**Point defects in crystals that contain magnesium: distance to the site's neighbours and gap between filled and empty levels**

We consider 6 point defects in crystals that contain magnesium. Their distance to the site's neighbours and gap between filled and empty levels, given in the table, are results of r2SCAN+D3(BJ) calculations carried out in VASP.

| crystal | crystal structure | defect | mean distance to neighbours (Å) | gap between filled and empty levels (eV) |
|---|---|---|---|---|
| Mg2H2O3 | P-3m1 | F-doped, cell of 28 atoms | 2.25 | 0.000 |
| Mg2Al2Se5 | P-3m1 | In-doped, cell of 36 atoms | 2.58 | 1.570 |
| MgI2 | CdI2 type | Se-doped, cell of 27 atoms | 2.65 | 0.809 |
| Mg8SiGe3 | Pm-3m | Bi-doped, cell of 24 atoms | 2.87 | 0.000 |
| Mg3ZnO4 | R-3m | 16.7% Al | 1.95 | 0.000 |
| MgZnCl4 | P-4m2 | 3.12% Se | 2.39 | 1.521 |

The distance to the site's neighbours ranges from 1.95 Å for Mg3ZnO4 with 16.7% Al to 2.87 Å for Bi-doped Mg8SiGe3. In this table, the gap between filled and empty levels and the distance to the site's neighbours show no clear relation to each other.